Using VASP with r2SCAN, I calculated the maximum atomic spin moment and maximum gap near the Fermi level of 9 point defects in crystals that contain titanium, as listed below. The crystal structures had been relaxed with PBE before these calculations.

```
crystal       crystal structure                                                                  defect  max. spin moment of an atom (μB)  max. gap near the Fermi level (eV)
Sr2TiSnO6                  C2/m                                            Sr vacancy, cell of 29 atoms                              0.18                                3.31
TiO2                         C2                                                                  25% Al                              0.42                                3.17
BaTiO3                      R3m  Ba vacancy, +1.2% biaxial strain in the (0001) plane, cell of 34 atoms                              0.13                                2.82
TiSiO4                      I-4                                              Ag-doped, cell of 24 atoms                              0.17                                2.66
TiWO5                    Pmc2_1                               O vacancy (site 5 of 5), cell of 27 atoms                              0.58                                2.29
Hf2TiVO8                     Pm                        V-on-Hf antisite (site 2 of 2), cell of 24 atoms                              0.99                                2.02
BaSrTi2O6                   R3m                              Ti vacancy (site 1 of 2), cell of 29 atoms                              0.80                                1.78
Ti2Pb4Sb2O13               Imm2                                            Sb vacancy, cell of 41 atoms                              0.52                                0.94
HfTiS4                       Pc                               S vacancy (site 3 of 4), cell of 23 atoms                              0.69                                0.66
```

Crystals with a larger maximum atomic spin moment mostly had a smaller maximum gap near the Fermi level. This did not hold for the Sr vacancy in Sr2TiSnO6 compared with the Ba vacancy in BaTiO3. With a larger maximum atomic spin moment of 0.18 μB against 0.13 μB, the Sr vacancy in Sr2TiSnO6 still had a larger maximum gap near the Fermi level, 3.31 eV against 2.82 eV. Of all the crystals in the table, the Sr vacancy in Sr2TiSnO6 came out with the largest maximum gap near the Fermi level, 3.31 eV, while the S vacancy in HfTiS4 came out with the smallest maximum gap near the Fermi level, 0.66 eV.